Listed below are 9 crystals of four elements. For each, the maximum atomic spin moment and density of states near the Fermi level were calculated with PBE+D3(BJ), using GPAW.

```
crystal       structure  max. spin moment of an atom (μB)  DOS within 0.2 eV of the Fermi level (states/eV per atom)
VSbI4Cl4           Pmmm                             1.021                                                      0.391
VGaAs2I2             Cm                             0.713                                                      0.415
TiVTe2S2           P3m1                             0.499                                                      0.560
VReTeSe3           P3m1                             0.606                                                      0.660
Co3Ni2Si3Ge2       Cmmm                             0.549                                                      0.553
HfVPtTe6           P3m1                             1.588                                                      0.508
FeRuTeC          Pmn2_1                             1.296                                                      0.853
HfVSe3S            P3m1                             1.139                                                      0.311
VSnTe2S2          P-6m2                             0.837                                                      0.304
```

No clear link between the maximum atomic spin moment and the density of states near the Fermi level appears in these data. The maximum atomic spin moment ranges from 0.499 μB for TiVTe2S2 to 1.588 μB for HfVPtTe6.